# Crystals with the spinel structure: lattice parameter a and formation energy

This table gives the lattice parameter a and formation energy of 12 crystals with the spinel structure. The values come from PBEsol calculations run in VASP 6.6.1.

```
crystal   a (Å)  formation energy (eV/atom)
Li2WO4     8.44                      -2.270
MnCr2O4    8.37                      -1.864
Zr2SiN4    8.68                      -1.291
Cd2SnO4    9.20                      -1.289
ZrSi2N4    8.24                      -1.107
MnNi2O4    8.13                      -1.043
ZnRh2O4    8.50                      -1.009
CdRh2O4    8.77                      -0.914
Mg2SiSe4  10.72                      -0.785
In2HgS4   10.88                      -0.505
In2CuS4   10.45                      -0.449
Co2NiSe4   9.73                      -0.399
```

As a rule, a larger lattice parameter a comes with a higher formation energy. The trend is clear but not strict. Li2WO4 and MnNi2O4 form an exception. The lattice parameter a of Li2WO4 is 8.44 Å, against 8.13 Å for MnNi2O4. The formation energy of Li2WO4 is -2.270 eV/atom, which is lower than the -1.043 eV/atom of MnNi2O4. Cd2SnO4 is a further exception. Its lattice parameter a is larger than that of ZnRh2O4, at 9.20 Å against 8.50 Å. Its formation energy is nevertheless lower, at -1.289 eV/atom against -1.009 eV/atom. Among the crystals, 6 contain oxygen. Their mean lattice parameter a is 8.57 Å, against 9.78 Å for the rest.